## Computed values of density, volume per atom and formation energy for crystals of space group P-4m2

This table holds calculated density, volume per atom and formation energy for 15 crystals of space group P-4m2. I ran the calculations in UPET at the PET-OMAD-S level. Not all of the crystals here are known to be makeable, and calculations of this kind do not decide it. Some exist only on paper.

```
crystal,density (g/cm³),volume per atom (Å³),formation energy (eV/atom)
Mg2SeS,2.729,24.29,-1.309
ScAl2Ga3N6,4.712,11.52,-1.053
CsKMgS2,2.918,29.64,-0.875
Zn3HgS4,5.291,20.59,-0.657
AgGaS2,4.795,20.92,-0.496
Li4Ag2BiSb,6.529,18.26,-0.422
HgCdSe2,6.869,28.46,-0.379
Zr2Al3In3,6.538,19.30,-0.329
ZrTaC2,8.277,14.85,-0.195
HgSnS2,5.480,29.05,-0.141
Si5C3,3.005,12.19,-0.001
Si5Ge6Pb,4.778,22.69,0.088
SiPbC2,7.823,13.76,0.763
GePbC2,8.542,14.77,1.021
SnPbC2,8.531,17.03,1.126
```

No crystal here has a formation energy above that of SnPbC2 (1.126 eV/atom) or below that of Mg2SeS (-1.309 eV/atom). Crystals with a higher formation energy mostly have a higher density as well. I note Si5C3 and Li4Ag2BiSb as one departure from the rule. The formation energy of Si5C3 (-0.001 eV/atom) is higher than that of Li4Ag2BiSb (-0.422 eV/atom), and still its density, 3.005 g/cm³, is lower than 6.529 g/cm³. Compared with HgCdSe2, Si5Ge6Pb is also out of line. Its formation energy is higher (0.088 eV/atom against -0.379 eV/atom), whereas its density is lower (4.778 g/cm³ against 6.869 g/cm³). I split the table into the 4 crystals that contain lead and the others. The mean formation energy is 0.749 eV/atom for the first group and -0.532 eV/atom for the second. The formation energy grows steadily as the changing element moves down its group (SiPbC2 0.763 eV/atom, GePbC2 1.021 eV/atom, SnPbC2 1.126 eV/atom).